This page collects calculated change in volume per atom and distance to the site's neighbours for 13 chlorine-doped crystals. The calculations used MACE-MPA-0 as implemented in MACE 0.3.16.

```
crystal    crystal structure                                                                 defect  change in volume (%)  mean distance to neighbours (Å)
YB2C2                 P4/mbm                                             Cl-doped, cell of 30 atoms                   5.5                           2.2252
ScAl2InO6              P-3m1                                             Cl-doped, cell of 40 atoms                   3.3                           2.2428
MgZnO2                  Amm2  Cl-doped, −0.5% biaxial strain in the (10-10) plane, cell of 32 atoms                   3.3                           2.3582
TiO2                  P6_222                                             Cl-doped, cell of 27 atoms                   2.9                           2.3879
NbN                NiAs type                                             Cl-doped, cell of 36 atoms                   2.9                           2.4328
PdS                   P4_2/m                                             Cl-doped, cell of 32 atoms                   0.4                           2.4643
NiS2                    Pa-3                                             Cl-doped, cell of 24 atoms                   0.7                           2.4983
AlInCu2O4               P2/m                                             Cl-doped, cell of 32 atoms                   2.1                           2.5326
LaTi2BiO6                R32                                             Cl-doped, cell of 30 atoms                   4.2                           2.5599
LaB4C2                  Amm2                                             Cl-doped, cell of 28 atoms                  13.9                           2.5973
Ag5Pb2O6               P-31m                                             Cl-doped, cell of 26 atoms                   6.7                           2.7936
Sr2Cu6P5              I4/mmm                                             Cl-doped, cell of 26 atoms                   6.9                           2.8332
HgSe             zinc blende                                             Cl-doped, cell of 32 atoms                   1.2                           2.9747
```

In this set, the change in volume per atom does not follow the distance to the site's neighbours in any clear way. Across the table the change in volume per atom ranges from 0.4 % for Cl-doped PdS to 13.9 % for Cl-doped LaB4C2.